The table below lists the surface energy, work function and mean nearest-neighbour distance of 6 films with (001) faces. All values were calculated with PBE in VASP.

```
crystal,crystal structure,film,surface energy (J/m²),work function (eV),mean nearest-neighbour distance (Å)
Sr2VO4(001),I4/mmm,6.4 Å,0.61,1.841,2.15
Mg(001),fcc,6.8 Å,0.71,3.380,3.12
ScN(001),rock salt,18.1 Å,1.18,3.574,2.23
TiAl2(001),I4_1/amd,18.2 Å,1.58,4.238,2.74
VC(001),rock salt,14.6 Å,1.19,4.273,2.03
Al2Cu3(001),C2/m,8.6 Å,1.37,4.300,2.50
```

In general, the surface energy tends to be higher where the work function is larger. A counterexample is provided by VC(001) and TiAl2(001). With a work function of 4.273 eV, VC(001) exceeds the 4.238 eV of TiAl2(001) in this respect, yet its surface energy is lower: 1.19 J/m², as opposed to 1.58 J/m² for TiAl2(001). The values of the surface energy span the interval between 0.61 J/m², found for Sr2VO4(001), and 1.58 J/m², found for TiAl2(001).